### Crystals of space group Cm: mean nearest-neighbour distance and density

For this exercise I calculated the mean nearest-neighbour distance and density of 16 crystals of space group Cm with PBEsol, running VASP 6.6.1, and collected the results in the table below. Only the mean atomic mass is not a calculated result here. The formula determines it.

```
crystal       mean atomic mass (u)  mean nearest-neighbour distance (Å)  density (g/cm³)
InSb3Te4Se2                    115                                 2.88              6.4
ZnHgSe2                        106                                 2.50              6.9
GaIn3Sb3P                      101                                 2.64              5.5
Si2Ge5Sn5                       84                                 2.52              5.2
GaInSbP                         84                                 2.49              5.2
NbW4MoC6                        83                                 2.18             13.2
TaAl7CuW2                       73                                 2.63              8.1
Mg6Te5Se                        72                                 2.72              3.7
Al2In6SbAsP6                    70                                 2.46              4.6
CaGaTlN2                        68                                 2.21              7.7
AlIn2B3As6                      62                                 2.20              5.3
TiTaNb5N7                       57                                 2.15              9.1
AlGaAsP                         51                                 2.39              3.9
Al2In3BN6                       41                                 1.85              5.7
Mg4CdO5                         29                                 1.99              3.8
Ti3GeO8                         29                                 1.90              4.2
```

Of all entries, InSb3Te4Se2 has the largest mean nearest-neighbour distance, at 2.88 Å, and Al2In3BN6 the smallest, at 1.85 Å. Crystals with a higher mean atomic mass mostly have a larger mean nearest-neighbour distance as well. There are exceptions, such as ZnHgSe2 and Mg6Te5Se: ZnHgSe2 has the higher mean atomic mass (106 u against 72 u), yet its mean nearest-neighbour distance is smaller (2.50 Å against 2.72 Å).